Crystals of space group R-3m that contain selenium: calculated elastic constant C11, Young's modulus and density of states near the Fermi level

Below are the calculated elastic constant C11, Young's modulus and density of states near the Fermi level of 9 crystals of space group R-3m that contain selenium. All values come from LDA calculations in CP2K.

<table>
<tr><th>crystal</th><th>C11 (GPa)</th><th>Young's modulus (GPa)</th><th>DOS within 0.2 eV of the Fermi level (states/eV per atom)</th></tr>
<tr><td>GeSb2Te2Se2</td><td>99.78</td><td>82.91</td><td>0.12</td></tr>
<tr><td>In2Se3</td><td>108.36</td><td>57.83</td><td>0.13</td></tr>
<tr><td>Sc2Te2Se</td><td>89.03</td><td>61.23</td><td>0.14</td></tr>
<tr><td>ZnGeSe2</td><td>124.68</td><td>92.15</td><td>0.19</td></tr>
<tr><td>SnSb2Te2Se2</td><td>83.69</td><td>60.91</td><td>0.26</td></tr>
<tr><td>Cd2SeS</td><td>125.64</td><td>94.28</td><td>0.27</td></tr>
<tr><td>Sb2Se3</td><td>103.03</td><td>74.12</td><td>0.32</td></tr>
<tr><td>GeBi2Te2Se2</td><td>79.43</td><td>56.83</td><td>0.38</td></tr>
<tr><td>Hg2SeS</td><td>116.44</td><td>70.56</td><td>0.47</td></tr>
</table>

Among these crystals, the elastic constant C11 is highest for Cd2SeS, at 125.64 GPa, and lowest for GeBi2Te2Se2, at 79.43 GPa. In general, the elastic constant C11 is higher where the Young's modulus is higher. GeSb2Te2Se2 does not follow this tendency: its Young's modulus is higher than that of In2Se3 (82.91 GPa compared with 57.83 GPa), yet its elastic constant C11 is lower (99.78 GPa compared with 108.36 GPa). With nearly equal Young's modulus, 57.83 GPa for In2Se3 and 56.83 GPa for GeBi2Te2Se2, the two crystals still differ clearly in elastic constant C11, 108.36 GPa compared with 79.43 GPa. The 4 crystals that contain tellurium have a mean elastic constant C11 of 87.98 GPa. For the others, the mean is 115.63 GPa.